### Calculated change in volume per atom, distance to the site's neighbours and density of states near the Fermi level of point defects in crystals that contain nitrogen

This table collects calculated change in volume per atom, distance to the site's neighbours and density of states near the Fermi level for 8 point defects in crystals that contain nitrogen, obtained with PBEsol as implemented in SIESTA.

```
crystal   crystal structure                                             defect  change in volume (%)  mean distance to neighbours (Å)  DOS within 0.4 eV of the Fermi level (states/eV per atom)
Ta3Mo3N4               P4mm                                              25% O                 0.334                            2.212                                                      0.327
LuSc2N3               P-3m1                                            16.7% C                 1.829                            2.328                                                      0.182
Ga2PN                  P3m1  11.1% S, −4.5% biaxial strain in the (0001) plane                 0.022                            2.332                                                      0.098
YIn3N4                Pm-3m                                            12.5% C                 1.161                            2.375                                                      0.358
ZrTiVN3               P-3m1                                            5.56% S                 3.043                            2.448                                                      0.537
BaN2                   C2/c                                             25% Zr               −11.857                            2.518                                                      0.473
W4MoN5                 Amm2                                              20% S                11.180                            2.593                                                      0.509
Zr4TiN5                R-3m                                              20% S                 9.075                            2.634                                                      0.414
```

Of all entries, ZrTiVN3 with 5.56% S has the highest density of states near the Fermi level (0.537 states/eV per atom) and Ga2PN with 11.1% S the lowest (0.098 states/eV per atom). Where the distance to the site's neighbours is larger, the density of states near the Fermi level is in most cases higher too. Compared with ZrTiVN3 with 5.56% S, Zr4TiN5 with 20% S has the larger distance to the site's neighbours (2.634 Å against 2.448 Å), but its density of states near the Fermi level, 0.414 states/eV per atom, is lower than the 0.537 states/eV per atom of ZrTiVN3 with 5.56% S.